# Ionisation energy, maximum atomic spin moment and electron affinity results for films that contain oxygen

Calculations with r2SCAN+rVV10 in the unnamed plane-wave code were carried out for 6 films that contain oxygen. The table lists the resulting ionisation energy, maximum atomic spin moment and electron affinity. The crystal structures had been relaxed with r2SCAN beforehand.

| crystal | crystal structure | film | ionisation energy (eV) | max. spin moment of an atom (μB) | electron affinity (eV) |
|---|---|---|---|---|---|
| Ba2FeBiO6(110) | Fm-3m | 8.7 Å | 5.1 | 3.97 | 4.133 |
| NbVO4(110) | I4_1md | 4.7 Å | 5.6 | 1.45 | 4.785 |
| CrIn2TeO8(010) | Cmmm | 6.9 Å | 6.9 | 1.80 | 6.561 |
| NbNiO4(001) | P2/c | 7.5 Å | 7.3 | 0.89 | 6.867 |
| TaCrO4(110) | I4_1md | 9.3 Å | 6.8 | 2.37 | 5.020 |
| Mg4NiO5(100) | C2/m | 17.1 Å | 4.3 | 1.66 | 4.264 |

Of all entries, NbNiO4(001) had the highest ionisation energy (7.3 eV) and Mg4NiO5(100) the lowest (4.3 eV). As a rule, where the electron affinity was larger, the ionisation energy was higher too. Mg4NiO5(100) and Ba2FeBiO6(110) went against this trend. Mg4NiO5(100) had the larger electron affinity of the two (4.264 eV against 4.133 eV), yet its ionisation energy was lower: 4.3 eV against 5.1 eV.